## Substitution energy and density of states near the Fermi level of point defects in crystals that contain hafnium

Listed below are substitution energy and density of states near the Fermi level of 6 point defects in crystals that contain hafnium. Every value was calculated with PBEsol using VASP.

| crystal | crystal structure | defect | substitution energy (eV) | DOS within 0.4 eV of the Fermi level (states/eV per atom) |
|---|---|---|---|---|
| HfSi2 | Cmcm | Ge-doped, cell of 30 atoms | 0.188 | 0.3 |
| Zr3Hf2NbN6 | P3m1 | W-doped, cell of 48 atoms | 2.388 | 0.3 |
| HfTiCN | R3m | Ta-doped, cell of 28 atoms | 0.907 | 0.3 |
| HfNi2Si2 | I4/mmm | Bi-doped, cell of 25 atoms | 3.346 | 0.5 |
| Hf3Ru3As2P | P-6 | Si-doped, cell of 27 atoms | -0.868 | 0.5 |
| Hf3Ge2 | P4/mbm | Sn-doped, cell of 30 atoms | 1.200 | 0.6 |

The density of states near the Fermi level does not follow the substitution energy in any clear way across these crystals. The substitution energy is highest for Bi-doped HfNi2Si2 (3.346 eV) and lowest for Si-doped Hf3Ru3As2P (-0.868 eV). Neutral defects only: the energies assume that atoms are exchanged with the pure elements.